Listed are 9 crystals of space group I-4m2 that contain nitrogen with their density, formation energy and volume per atom, as calculated by PET-MAD-S 1.6 in UPET 0.3.1. It should be kept in mind that some of these crystals are known only from calculations. Whether all of them can be made is not shown here.

| crystal | density (g/cm³) | formation energy (eV/atom) | volume per atom (Å³) |
|---|---|---|---|
| Au4BrN | 12.801 | 0.5447 | 19.064 |
| Au4NCl | 12.504 | 0.5338 | 18.532 |
| Hf2TiNbN4 | 10.495 | -1.7428 | 10.953 |
| HfTi2TaN4 | 10.248 | -1.7302 | 10.354 |
| ZrHfNb2N4 | 9.348 | -1.5393 | 11.359 |
| Y2GaInN4 | 6.673 | -0.9625 | 13.014 |
| AlGa4N5 | 5.581 | -0.8655 | 11.184 |
| AlGa2SbN2 | 5.512 | -0.4435 | 15.876 |
| Al3Ga5N8 | 5.100 | -1.0336 | 11.021 |

A general tendency is seen: as the volume per atom becomes larger, the formation energy mostly becomes higher too. One departure from this is found for Hf2TiNbN4 compared with HfTi2TaN4. The volume per atom is larger for Hf2TiNbN4 (10.953 Å³ against 10.354 Å³), but the formation energy is lower (-1.7428 eV/atom against -1.7302 eV/atom).